The band gap, electron affinity and ionisation energy of films that contain nitrogen

For 16 films that contain nitrogen, the following table gives the band gap, electron affinity and ionisation energy as calculated with LDA in GPAW. The crystal structures come from an earlier relaxation with PBE.

| crystal | crystal structure | film | band gap (eV) | electron affinity (eV) | ionisation energy (eV) |
|---|---|---|---|---|---|
| Si2N2O(010) | Cmc2_1 | 11.1 Å | 3.069 | 3.594 | 6.663 |
| CaCN2(11-20) | R-3m | 9.3 Å | 2.741 | 1.903 | 4.644 |
| AlN(110) | zinc blende | 7.8 Å | 2.281 | 3.468 | 5.749 |
| AlGaAsN(11-20) | P3m1 | 3.6 Å | 2.110 | 3.334 | 5.444 |
| BN(11-20) | wurtzite | 3.8 Å | 2.070 | 4.440 | 6.510 |
| GaAlN2(11-20) | P3m1 | 7.9 Å | 2.046 | 3.986 | 6.032 |
| Si3N4(0001) | P6_3/m | 7.3 Å | 1.855 | 4.190 | 6.045 |
| ScAlGaN3(010) | Imm2 | 6.6 Å | 1.816 | 3.046 | 4.863 |
| Ge2N2O(010) | Cmc2_1 | 11.7 Å | 1.679 | 5.260 | 6.939 |
| TiHgN2(11-20) | P3m1 | 5.1 Å | 1.298 | 3.668 | 4.965 |
| Al2PN(11-20) | R3m | 7.0 Å | 1.274 | 4.101 | 5.374 |
| GaInN2(010) | Pmc2_1 | 5.9 Å | 0.881 | 4.636 | 5.517 |
| Ga3As2N(100) | Imm2 | 5.7 Å | 0.657 | 4.642 | 5.299 |
| ScAlN2(001) | – | 9 Å, Al at the surface | 0.443 | 5.229 | 5.672 |
| Al3As2N(100) | I-4m2 | 9.4 Å | 0.405 | 4.489 | 4.895 |
| GaInAsN(11-20) | R3m | 7.4 Å | 0.209 | 4.643 | 4.852 |

The band gap is largest for Si2N2O(010), at 3.069 eV, and smallest for GaInAsN(11-20), at 0.209 eV. Crystals with a larger band gap tend to have a smaller electron affinity, though the relation is not strict. The tendency does not hold for Ge2N2O(010) and Al3As2N(100). With 1.679 eV against 0.405 eV, Ge2N2O(010) has the larger band gap, yet its electron affinity is larger: 5.260 eV against 4.489 eV. Of the crystals in the table, 4 contain arsenic. Their mean band gap is 0.845 eV, that of the others 1.788 eV.